## Calculated volume per atom and lattice parameter c of crystals of space group Pnnm that contain arsenic

I ran PBE calculations in VASP for 10 crystals of space group Pnnm that contain arsenic. The table gives the resulting volume per atom and lattice parameter c for each of them. PBE usually gives volumes slightly larger than measured, and so densities that are slightly too low.

```json
[
  {"crystal": "AgAs2", "volume per atom (Å³)": 23.1, "c (Å)": 4.526},
  {"crystal": "CuAs2", "volume per atom (Å³)": 18.4, "c (Å)": 3.855},
  {"crystal": "OsAs2", "volume per atom (Å³)": 17.4, "c (Å)": 3.051},
  {"crystal": "RuAs2", "volume per atom (Å³)": 17.2, "c (Å)": 3.010},
  {"crystal": "TiVAs4", "volume per atom (Å³)": 16.8, "c (Å)": 3.419},
  {"crystal": "NiAs2", "volume per atom (Å³)": 16.7, "c (Å)": 3.585},
  {"crystal": "CoAs2", "volume per atom (Å³)": 15.7, "c (Å)": 3.113},
  {"crystal": "FeAs2", "volume per atom (Å³)": 15.3, "c (Å)": 2.886},
  {"crystal": "YCr4As2", "volume per atom (Å³)": 14.9, "c (Å)": 4.005},
  {"crystal": "CoNiAs2", "volume per atom (Å³)": 14.1, "c (Å)": 3.621}
]
```

The largest lattice parameter c in the table belongs to AgAs2 (4.526 Å), the smallest to FeAs2 (2.886 Å). Lattice parameter c does not follow volume per atom here in any way I can make out.